## Comparing minimum direct gap, mean nearest-neighbour distance, electron affinity and ionisation energy across films that contain oxygen

This table lists the minimum direct gap, mean nearest-neighbour distance, electron affinity and ionisation energy of 13 films that contain oxygen. The values were calculated with r2SCAN in VASP.

```
crystal,crystal structure,film,minimum direct gap (eV),mean nearest-neighbour distance (Å),electron affinity (eV),ionisation energy (eV)
HfSiO4(100),P-42_1m,4.5 Å,5.8,1.6820,2.889,8.512
TiO2(100),rutile,6.9 Å,2.5,1.8749,5.590,8.133
HfSnO4(010),Pnc2,7.3 Å,2.9,1.9931,5.063,7.954
Ta2ZnO6(100),P4_2/mnm,7.1 Å,3.6,1.8960,4.163,7.720
Na2SeO4(010),Fddd,7.8 Å,4.2,1.8344,3.115,7.287
NbInO4(001),P2/c,5.1 Å,3.3,1.9070,4.098,7.201
ZrO2(100),P4_2/nmc,7.2 Å,4.0,2.0200,2.187,6.155
ScInO3(11-20),P3m1,8.4 Å,2.7,2.0455,3.479,6.094
Ba2MgSO6(110),Fm-3m,8.2 Å,1.6,1.9427,3.534,5.167
HfO2(100),P4_2/nmc,5.3 Å,3.1,2.0584,1.825,4.922
LaCuO2(11-20),R-3m,7.6 Å,2.4,1.9212,1.353,3.705
KTlO(010),C2/m,5.4 Å,1.1,2.3374,2.265,3.341
CsAuO(100),Cmcm,5.8 Å,1.9,2.2843,0.865,2.728
```

Among these crystals, the mean nearest-neighbour distance is largest for KTlO(010), with 2.3374 Å. It is smallest for HfSiO4(100), with 1.6820 Å. In most cases, a higher ionisation energy goes with a smaller mean nearest-neighbour distance. The trend does not hold for HfSnO4(010) and NbInO4(001). HfSnO4(010) has an ionisation energy of 7.954 eV, while NbInO4(001) has 7.201 eV. However, HfSnO4(010) has a mean nearest-neighbour distance of 1.9931 Å, which is larger than the 1.9070 Å of NbInO4(001).